# Computed values for point defects in crystals that contain molybdenum: distance to the site's neighbours and change in volume per atom

This table gives 10 point defects in crystals that contain molybdenum and their distance to the site's neighbours and change in volume per atom. All values come from PET-MAD-S 1.6+D3(BJ) calculations run in UPET.

```
crystal	crystal structure	defect	mean distance to neighbours (Å)	change in volume (%)
WMo3S8	Pmm2	16.7% Cr	2.3318	-0.4
Mo4Te3Se5	P3m1	S-doped, cell of 36 atoms	2.4196	-0.5
MoSe2	R3m	As-doped, cell of 36 atoms	2.5445	-0.4
Mo2TeSe3	P3m1	Br-doped, −3% biaxial strain in the (0001) plane, cell of 24 atoms	2.5783	0.3
MoS2	P6_3/mmc	N-doped, cell of 24 atoms	2.0260	-1.0
WMoSe2S2	Pm	12.5% Cl	2.4809	-0.9
WMoP2Cl2	P3m1	Se-doped, cell of 24 atoms	2.5100	0.9
Mo2TeS3	P-6m2	Sb-doped, cell of 36 atoms	2.7550	0.1
MoSeS	P-6m2	As-doped, cell of 36 atoms	2.5449	-0.1
WMoS4	P-6m2	11.1% V	2.3558	-0.2
```

Most crystals with a larger change in volume per atom also show a larger distance to the site's neighbours. WMo3S8 with 16.7% Cr and WMoSe2S2 with 12.5% Cl are an exception. WMo3S8 with 16.7% Cr has the larger change in volume per atom (−0.4 % against −0.9 %). Yet its distance to the site's neighbours is smaller, at 2.3318 Å against 2.4809 Å. An additional exception involves Se-doped WMoP2Cl2 and Sb-doped Mo2TeS3. Se-doped WMoP2Cl2 has a larger change in volume per atom, with 0.9 % against 0.1 % for Sb-doped Mo2TeS3. Its distance to the site's neighbours of 2.5100 Å is nevertheless smaller than the 2.7550 Å of Sb-doped Mo2TeS3.